### Calculated mean nearest-neighbour distance, formation energy and density of crystals that contain tin

We calculated the mean nearest-neighbour distance, formation energy and density of 15 crystals that contain tin with PBEsol, using Quantum ESPRESSO 7.5, and collected the results in the table. The mean atomic mass column needs no calculation of the crystal. The formula fixes it.

```
crystal      structure  mean nearest-neighbour distance (Å)  formation energy (eV/atom)  mean atomic mass (u)  density (g/cm³)
Sr2TiSnO6       P4/mcc                                 2.09                      -2.788                 43.78              5.8
Si6GeSnO16          C2                                 1.64                      -2.525                 25.66              2.8
Si2GeSnO8         Pmmm                                 1.83                      -2.166                 31.29              5.6
SnSiO4            Cmmm                                 1.84                      -2.147                 35.13              5.9
Ge2SnO6             C2                                 1.78                      -1.581                 40.00              4.5
La2Zn6Ge2Sn       Amm2                                 2.65                      -0.433                 84.92              7.2
ZnSnS2           P-4m2                                 2.45                      -0.392                 62.05              4.1
Sn4TeSeS6          R3m                                 2.62                      -0.369                 72.81              4.9
Pd3Sn7           Im-3m                                 2.81                      -0.330                115.02              8.7
ZrTa3Nb2Sn2       Pmm2                                 2.69                      -0.144                132.16             11.8
Ni4CuAgSnSb      I-4m2                                 2.56                      -0.093                 80.83              9.9
Ag8Sn           I4/mmm                                 2.86                      -0.019                109.07             10.5
Ge11Sn            P3m1                                 2.47                       0.023                 76.47              5.3
In2Ag2Sn            Cm                                 2.97                       0.036                112.82              8.7
SiSnC2            P3m1                                 1.97                       0.411                 42.70              5.4
```

Where the mean atomic mass is higher, the mean nearest-neighbour distance is usually larger too. An exception is ZrTa3Nb2Sn2: its mean atomic mass is higher than that of Ag8Sn (132.16 u against 109.07 u), yet its mean nearest-neighbour distance is smaller (2.69 Å against 2.86 Å). Start with the extremes: the mean nearest-neighbour distance is largest for In2Ag2Sn, at 2.97 Å, and smallest for Si6GeSnO16, at 1.64 Å.